The table lists ionisation energy, minimum direct gap and electron affinity for 9 films with (110) faces. All values were calculated at the PW91 level with Quantum ESPRESSO. We did not relax the structures again here. They had already been relaxed with PBEsol.

```
crystal	crystal structure	film	ionisation energy (eV)	minimum direct gap (eV)	electron affinity (eV)
YScN2(110)	P4/mmm	4.7 Å	2.8	0.375	2.433
HgS(110)	zinc blende	10.4 Å	5.5	0.496	5.029
GaSb(110)	zinc blende	10.8 Å	4.5	0.753	4.048
SiGe(110)	zinc blende	7.8 Å, H-capped	4.6	1.254	3.392
InP(110)	zinc blende	8.3 Å	5.2	1.286	3.963
Si3Ge2(110)	C2/m	7.7 Å, H-capped	4.9	1.660	3.393
LiAgCl2(110)	–	7 Å, Ag at the surface	6.1	2.389	4.037
TlBr(110)	rock salt	4.6 Å	5.7	3.463	2.306
LiCl(110)	–	7 Å, Li at the surface	6.8	5.095	1.736
```

The largest minimum direct gap in the table belongs to LiCl(110), at 5.095 eV. The smallest belongs to YScN2(110), at 0.375 eV. In this table, minimum direct gap and ionisation energy tend to rise together. An example against the trend: SiGe(110) has a minimum direct gap of 1.254 eV, HgS(110) one of 0.496 eV. The ionisation energy of SiGe(110) is 4.6 eV, which is lower than 5.5 eV for HgS(110).